**Computed change in volume per atom, distance to the site's neighbours and gap between filled and empty levels for selenium-doped crystals**

Using Quantum ESPRESSO, rev-vdW-DF2 calculations were carried out for 6 selenium-doped crystals. The table holds their calculated change in volume per atom, distance to the site's neighbours and gap between filled and empty levels.

```
crystal    crystal structure                      defect  change in volume (%)  mean distance to neighbours (Å)  gap between filled and empty levels (eV)
BiI                     C2/m  Se-doped, cell of 24 atoms                -2.288                            2.763                                     0.000
SbI3                     R-3  Se-doped, cell of 32 atoms                -1.905                            2.642                                     0.000
WMoTe3S                 P3m1  Se-doped, cell of 24 atoms                -0.992                            2.537                                     0.389
GeBiSbTe4                R3m  Se-doped, cell of 28 atoms                -0.947                            2.895                                     0.351
Mo4Te5S3                P3m1  Se-doped, cell of 36 atoms                -0.858                            2.549                                     0.017
ZnPS3                   C2/m  Se-doped, cell of 30 atoms                 0.991                            2.202                                     1.761
```

Where the gap between filled and empty levels was larger, the change in volume per atom was usually larger too. Against this, Se-doped WMoTe3S had a larger gap between filled and empty levels than Se-doped Mo4Te5S3 (0.389 eV and 0.017 eV), while its change in volume per atom was smaller (-0.992 % and -0.858 %). The mean gap between filled and empty levels was 0.722 eV for the 3 crystals that contain sulfur and 0.117 eV for all other entries.